### Silver-doped crystals compared by maximum gap near the Fermi level, change in volume per atom and distance to the site's neighbours

This table covers 8 silver-doped crystals. Its columns give the maximum gap near the Fermi level, change in volume per atom and distance to the site's neighbours, computed with r2SCAN using VASP.

| crystal | crystal structure | defect | max. gap near the Fermi level (eV) | change in volume (%) | mean distance to neighbours (Å) |
|---|---|---|---|---|---|
| Cu2HgGeS4 | I-42m | Ag-doped, cell of 32 atoms | 0.444 | -0.7 | 2.52 |
| CdSe | zinc blende | Ag-doped, cell of 32 atoms | 0.899 | -0.7 | 2.62 |
| MgCuO2 | P2_1/m | Ag-doped, cell of 32 atoms | 1.256 | 2.3 | 2.37 |
| CdCu2SiS4 | Pmn2_1 | Ag-doped, cell of 32 atoms | 1.639 | -0.4 | 2.54 |
| ZnTe | zinc blende | Ag-doped, cell of 32 atoms | 1.669 | 0.4 | 2.74 |
| LiGaSe2 | I-42d | Ag-doped, cell of 32 atoms | 2.327 | 0.8 | 2.63 |
| Mg4ZnO5 | R-3m | Ag-doped, cell of 40 atoms | 2.625 | 1.7 | 2.25 |
| Sr2MgSO6 | Fm-3m | Ag-doped, cell of 40 atoms | 2.759 | 3.9 | 2.21 |

In the table, Ag-doped Sr2MgSO6 has the largest maximum gap near the Fermi level. That value is 2.759 eV. At the other end sits Ag-doped Cu2HgGeS4, with 0.444 eV. Now compare the maximum gap near the Fermi level with the change in volume per atom. Crystals whose maximum gap near the Fermi level is larger mostly have a larger change in volume per atom too. This is a tendency, not a strict rule. Not every pair follows this. For Ag-doped ZnTe, the maximum gap near the Fermi level is 1.669 eV, above the 1.256 eV of Ag-doped MgCuO2. But the change in volume per atom of Ag-doped ZnTe is 0.4 %, which is smaller than the 2.3 % of Ag-doped MgCuO2.